Listed are 7 crystals of space group I-4m2 that contain ruthenium with their lattice parameter a, Fermi velocity and density of states near the Fermi level, all computed at the PBEsol level in VASP 6.6.1.

```
crystal   a (Å)  mean Fermi velocity (×10⁵ m/s)  DOS within 0.2 eV of the Fermi level (states/eV per atom)
NbRuGe2    3.71                             4.0                                                      0.747
TiAlAgRu   3.73                             3.4                                                      0.670
NbAl2Ru    3.95                             3.7                                                      0.537
AlCoNiRu   3.61                             2.3                                                      1.201
NbGa2Ru    3.87                             3.9                                                      0.520
Cu2AgRu    3.74                             1.7                                                      1.030
NbRuSi2    3.64                             3.7                                                      0.791
```

NbAl2Ru has the largest lattice parameter a in the table (3.95 Å), AlCoNiRu the smallest lattice parameter a (3.61 Å). Crystals with a larger lattice parameter a mostly have a lower density of states near the Fermi level. Against this, Cu2AgRu has a larger lattice parameter a than NbRuGe2 (3.74 Å against 3.71 Å) but a higher density of states near the Fermi level (1.030 states/eV per atom against 0.747 states/eV per atom).